Computed distance to the site's neighbours, change in volume per atom and substitution energy for germanium-doped crystals

The table lists the distance to the site's neighbours, change in volume per atom and substitution energy of 13 germanium-doped crystals. All values were calculated with SevenNet-0 in SevenNet 0.13.0.

```
crystal,crystal structure,defect,mean distance to neighbours (Å),change in volume (%),substitution energy (eV)
Ta5Si3,I4/mcm,"Ge-doped, cell of 32 atoms",2.799,0.269,0.495
GaAl3As4,P-3m1,"Ge-doped, cell of 32 atoms",2.703,0.576,0.713
CdTe,wurtzite,"Ge-doped, cell of 36 atoms",2.649,-0.514,1.879
GaIn2As3,P3m1,"Ge-doped, cell of 36 atoms",2.589,0.316,0.684
Sc3InN4,Cmmm,"Ge-doped, cell of 32 atoms",2.522,5.218,5.215
LaRu2Si2,I4/mmm,"Ge-doped, cell of 25 atoms",2.506,0.722,0.401
AlGa8Ni6,R-3,"Ge-doped, cell of 30 atoms",2.410,0.009,0.243
Ga4PN3,P3m1,"Ge-doped, cell of 32 atoms",2.390,0.503,0.820
YSc2InN4,I-4m2,"Ge-doped, −0.75% biaxial strain in the (001) plane, cell of 40 atoms",2.366,-0.347,0.269
Al2SiO5,Pnnm,"Ge-doped, cell of 32 atoms",2.034,2.007,5.444
Si2PbC3,Imm2,"Ge-doped, cell of 30 atoms",1.991,1.076,1.230
GaAlN2,Pmc2_1,"Ge-doped, cell of 32 atoms",1.915,1.238,2.813
SrGaSiH,P3m1,"Ge-doped, cell of 36 atoms",1.790,0.086,0.323
```

Crystals with a larger change in volume per atom mostly have a higher substitution energy as well. An exception is Ge-doped LaRu2Si2. Its change in volume per atom is larger than that of Ge-doped CdTe (0.722 % against -0.514 %), but its substitution energy is lower: 0.401 eV against 1.879 eV. The substitution energy is highest for Ge-doped Al2SiO5 and lowest for Ge-doped AlGa8Ni6. The defects are neutral. Their energies are for atoms exchanged with the pure elements.